### Results: volume per atom and density for crystals that contain tantalum

The table below lists the volume per atom and density of 14 crystals that contain tantalum, which I calculated with MACE-MPA-0 in MACE. The mean atomic mass in the table is not a calculated result. It follows from the formula.

```
crystal      structure  volume per atom (Å³)  mean atomic mass (u)  density (g/cm³)
Ta2FeO6       P4_2/mnm                  12.1                  57.1              7.8
TaNb3Bi2As2       Pmm2                  20.3                 128.4             10.5
Ta3NbC4          P-6m2                  13.1                  85.5             10.8
BaSrTa2O6         Amm2                  13.9                  68.3              8.2
Ta5Mo3N8          Amm2                  10.7                  81.5             12.6
TaTlO3           Fd-3m                  15.6                  86.7              9.2
Lu3TaO7         C222_1                  12.9                  74.4              9.6
Ta6GaPb           Pm-3                  17.9                 170.3             15.8
TaWMo3              Cm                  16.3                 130.5             13.3
TaCr5N6          P-6m2                   8.7                  43.7              8.3
LiTaNbAgO6          R3                  12.0                  48.5              6.7
Ta3AlCN3          Pmm2                  10.6                  78.0             12.2
ScTaSn2O6        Fm-3m                  13.6                  55.9              6.8
TiTa              R-3m                  17.8                 114.4             10.7
```

Of all entries, TaNb3Bi2As2 comes out with the largest volume per atom (20.3 Å³). The smallest volume per atom is that of TaCr5N6, at 8.7 Å³. Sorting by volume per atom roughly sorts by mean atomic mass too, since larger volumes per atom tend to come with higher mean atomic masses. One pair that does not fit is ScTaSn2O6 (volume per atom 13.6 Å³, mean atomic mass 55.9 u) and Ta5Mo3N8 (volume per atom 10.7 Å³, mean atomic mass 81.5 u). The volume per atom of ScTaSn2O6 is larger, and still its mean atomic mass is lower. Ta2FeO6 and Ta3AlCN3 also go against the trend: Ta2FeO6 has the larger volume per atom (12.1 Å³ against 10.6 Å³), yet its mean atomic mass is lower, 57.1 u against 78.0 u for Ta3AlCN3. Similar volume per atom does not mean similar mean atomic mass here: Ta6GaPb (17.9 Å³, 170.3 u) and TiTa (17.8 Å³, 114.4 u).